**Computed density of states near the Fermi level, mean nearest-neighbour distance and lattice parameter c of crystals with the hcp structure**

The values of density of states near the Fermi level, mean nearest-neighbour distance and lattice parameter c in the table come from AM05 calculations in Quantum ESPRESSO on 9 crystals with the hcp structure.

```
crystal	DOS within 0.2 eV of the Fermi level (states/eV per atom)	mean nearest-neighbour distance (Å)	c (Å)
Co	0.8	2.43	3.9638
Ti	1.1	2.84	4.5937
Al	0.4	2.83	4.6606
Pt	1.8	2.72	4.6757
Au	0.3	2.86	4.7940
Ta	1.2	2.86	5.0756
Sc	2.0	3.19	5.1203
Y	2.0	3.50	5.6283
Bi	0.6	3.43	5.9133
```

At 3.50 Å, the mean nearest-neighbour distance of Y exceeds that of every other crystal here, and at 2.43 Å, the mean nearest-neighbour distance of Co falls below all the rest. Crystals with a larger mean nearest-neighbour distance mostly have a larger lattice parameter c as well. Ti and Pt run against this tendency: Ti has the larger mean nearest-neighbour distance of the two (2.84 Å against 2.72 Å), yet its lattice parameter c, 4.5937 Å, is smaller than that of Pt, 4.6757 Å.